**Table of mean nearest-neighbour distance, band gap and density for crystals that contain hydrogen**

Here we list mean nearest-neighbour distance, band gap and density for 12 crystals that contain hydrogen. The calculations used r2SCAN and were run in GPAW.

| crystal | structure | mean nearest-neighbour distance (Å) | band gap (eV) | density (g/cm³) |
|---|---|---|---|---|
| PbH2 | rutile | 2.237 | 0.0 | 7.2 |
| FeCu2H6 | Fm-3m | 1.689 | 0.0 | 5.5 |
| MgH2 | fluorite | 2.046 | 0.0 | 1.7 |
| LiCdH2 | P4/mmm | 2.092 | 0.0 | 4.3 |
| LiAgPdH2 | Cmcm | 1.818 | 0.0 | 6.8 |
| NaAgPdH4 | I-4m2 | 1.852 | 0.4 | 5.0 |
| BaCaFeH6 | F-43m | 1.850 | 1.8 | 3.8 |
| Zn2PHSe5 | P-1 | 2.094 | 2.1 | 4.1 |
| NaLiPtH4 | I-4m2 | 1.849 | 2.6 | 4.8 |
| Cs2NaAlH6 | Fm-3m | 2.116 | 2.7 | 3.4 |
| NaLi3H4 | Pm-3m | 2.139 | 4.1 | 1.0 |
| H4BrN | P-43m | 1.268 | 4.8 | 2.5 |

Knowing the density of a crystal here does not help predict its mean nearest-neighbour distance. The mean nearest-neighbour distance is largest for PbH2 and smallest for H4BrN. The values are 2.237 Å and 1.268 Å.